**Gap between filled and empty levels and substitution energy of point defects in crystals that contain gallium**

The table lists the gap between filled and empty levels and substitution energy of 10 point defects in crystals that contain gallium, calculated with r2SCAN in VASP.

| crystal | crystal structure | defect | gap between filled and empty levels (eV) | substitution energy (eV) |
|---|---|---|---|---|
| Ti3Ga | P6_3/mmc | W-doped, cell of 24 atoms | 0.000 | 0.462 |
| Sc3GaO6 | R-3 | Pb-doped, cell of 40 atoms | 0.417 | 8.277 |
| Al2GaF9 | Cmmm | S-doped, cell of 24 atoms | 1.280 | 7.047 |
| Al3GaSb3As | R3m | Sn-doped, cell of 32 atoms | 0.000 | 1.181 |
| GaAlSb2 | Pm | Si-doped, cell of 24 atoms | 0.000 | 1.533 |
| Ga2SbAs | P3m1 | Ge-doped, cell of 36 atoms | 0.000 | 0.459 |
| Ga4GeSb2Se | I-42m | Bi-doped, cell of 40 atoms | 0.220 | 0.548 |
| YSc4GaN6 | P2/m | C-doped, cell of 24 atoms | 0.000 | 4.146 |
| Ga2InN3 | R3 | P-doped, cell of 24 atoms | 1.130 | 0.852 |
| Al2Ga5Sb7 | Imm2 | In-doped, cell of 28 atoms | 0.699 | 0.032 |

Neither a rising nor a falling trend of the substitution energy with the gap between filled and empty levels can be identified in these data.